This section reports the mean nearest-neighbour distance and surface energy of 14 films with (001) faces that contain nickel. The values were calculated with UPET 0.3.1, using PET-OMat-S.

\begin{tabular}{lrrrr}
\hline
crystal & crystal structure & film & mean nearest-neighbour distance (Å) & surface energy (J/m²) \\
\hline
NiO(001) & rock salt & 6.3 Å & 2.095 & 0.9 \\
Fe2CoNi(001) & Cmcm & 6.2 Å & 2.425 & 2.1 \\
NiRuGe2(001) & P2\_1 & 4.7 Å & 2.442 & 1.0 \\
NiCu(001) & C2/m & 11.5 Å & 2.446 & 2.2 \\
Ni(001) & fcc & 10.5 Å & 2.453 & 2.4 \\
Ga2Ni3Sn2(001) & C2/m & 9.8 Å & 2.453 & 0.8 \\
Ni2Cu3(001) & C2/m & 12.0 Å & 2.461 & 2.4 \\
FeNi2(001) & I4/mmm & 10.6 Å & 2.473 & 2.3 \\
Fe2Ni(001) & I4/mmm & 11.1 Å & 2.476 & 2.5 \\
NiPd2IrGe2(001) & P-4m2 & 19.1 Å & 2.482 & 1.1 \\
Ni2CuRu2(001) & C2/m & 16.1 Å & 2.496 & 3.0 \\
Ni2Pd(001) & C2/c & 8.4 Å & 2.523 & 1.6 \\
Ni3Sb4(001) & C2/m & 5.2 Å & 2.583 & 0.3 \\
Ni2PdSb4(001) & C2/m & 5.3 Å & 2.614 & 0.3 \\
\hline
\end{tabular}

No tendency linking the surface energy to the mean nearest-neighbour distance could be identified from these data. Separating the 3 crystals that contain copper from the others gives mean surface energies of 2.5 J/m² and 1.4 J/m², respectively.